### Table of mean nearest-neighbour distances, crystals of space group Pnma that contain sulfur

Calculated values of mean nearest-neighbour distances for 8 crystals of space group Pnma that contain sulfur follow. Method: PET-OMAD-S. Program: UPET 0.3.1. Mean atomic mass: from the formula, not computed.

| crystal | mean nearest-neighbour distance (Å) | mean atomic mass (u) |
|---|---|---|
| AgAuS | 2.39 | 112 |
| BaHfS3 | 2.63 | 82 |
| La2S3 | 2.87 | 75 |
| InS | 2.57 | 73 |
| CuAgS | 2.32 | 68 |
| BaZrS3 | 2.63 | 65 |
| LuScS3 | 2.55 | 63 |
| GeS | 2.44 | 52 |

For La2S3 the mean nearest-neighbour distance is 2.87 Å, the largest mean nearest-neighbour distance listed. For CuAgS it is 2.32 Å, the smallest mean nearest-neighbour distance listed. Sorting by the mean atomic mass gives no recognizable order in the mean nearest-neighbour distance.